### Debye temperature, volume per atom and Young's modulus of crystals that contain sulfur

The following table gives calculated values for the Debye temperature, volume per atom and Young's modulus of 15 crystals that contain sulfur. All values come from PBEsol calculations performed in GPAW. Not every crystal considered here is necessarily one that can be made, because calculations of this kind do not show this, and some exist only on paper.

\begin{tabular}{lrrrr}
\hline
crystal & structure & elastic Debye temperature (K) & volume per atom (Å³) & Young's modulus (GPa) \\
\hline
NaYSO & Pmm2 & 181 & 22.3 & 19.07 \\
HgPb2TeS2 & P3m1 & 110 & 30.0 & 21.26 \\
MgHg2Te2S & P3m1 & 152 & 30.8 & 35.50 \\
Hg3Te2S & I-4m2 & 140 & 31.4 & 37.11 \\
CdHgS2 & P3m1 & 186 & 25.1 & 45.14 \\
Cd2SeS & P-4m2 & 199 & 26.3 & 45.29 \\
Cd2SeS & I-42d & 200 & 26.2 & 45.60 \\
Mg3HgS4 & P-4m2 & 257 & 23.3 & 46.69 \\
Cd4SeS3 & P-43m & 211 & 25.4 & 47.56 \\
MgCdS2 & P-4m2 & 262 & 23.5 & 48.37 \\
InCd2CuS4 & I-42m & 249 & 22.6 & 58.48 \\
NaLi5S3 & Imm2 & 492 & 16.7 & 61.13 \\
SnPb2Te2S & P-3m1 & 210 & 29.7 & 73.93 \\
Lu2ZnS4 & spinel & 280 & 21.8 & 85.54 \\
AlGaS3 & C2/m & 394 & 19.1 & 88.02 \\
\hline
\end{tabular}

At the upper end of the range of Debye temperatures stands NaLi5S3 with 492 K, and at the lower end HgPb2TeS2 with 110 K. A higher Debye temperature is usually accompanied by a higher Young's modulus in this table. Not every pair follows the trend. Mg3HgS4, whose Debye temperature is higher than that of SnPb2Te2S (257 K versus 210 K), has a Young's modulus of 46.69 GPa, which is lower than the 73.93 GPa found for SnPb2Te2S. The 4 crystals that contain tellurium have a mean Debye temperature of 153 K, compared with 265 K for the others.